The 10 crystals of space group Cmcm in the table were treated with MACE-MPA-0 in MACE 0.3.16, and their volume per atom, minimum optical phonon frequency and shear modulus are given as calculated.

| crystal | volume per atom (Å³) | min. optical phonon at Γ (cm⁻¹) | shear modulus (GPa) |
|---|---|---|---|
| CoNi2B3 | 7.897 | 129.61 | 109.8 |
| TaMo2 | 16.426 | 117.26 | 108.8 |
| Cu2AgSn | 16.134 | 48.36 | 17.7 |
| Mn3B | 9.518 | 151.32 | 131.4 |
| ThFe2SiC | 14.116 | 80.31 | 63.1 |
| SrCuSO | 19.306 | 49.55 | 28.0 |
| LiCuSi2 | 15.677 | 79.99 | 25.2 |
| Ni2CuSn | 13.283 | 85.07 | 54.1 |
| CoCu3 | 11.759 | 109.73 | 54.2 |
| SrCoSO | 17.731 | 20.85 | 30.1 |

The smallest volume per atom, 7.897 Å³, belongs to CoNi2B3, and the largest, 19.306 Å³, to SrCuSO. The volume per atom broadly decreases as the minimum optical phonon frequency increases across the table. TaMo2 is an exception: its minimum optical phonon frequency is higher than that of ThFe2SiC (117.26 cm⁻¹ against 80.31 cm⁻¹), yet its volume per atom is larger (16.426 Å³ against 14.116 Å³). The calculations leave open whether each of these crystals can be made, and several exist only as theoretical structures.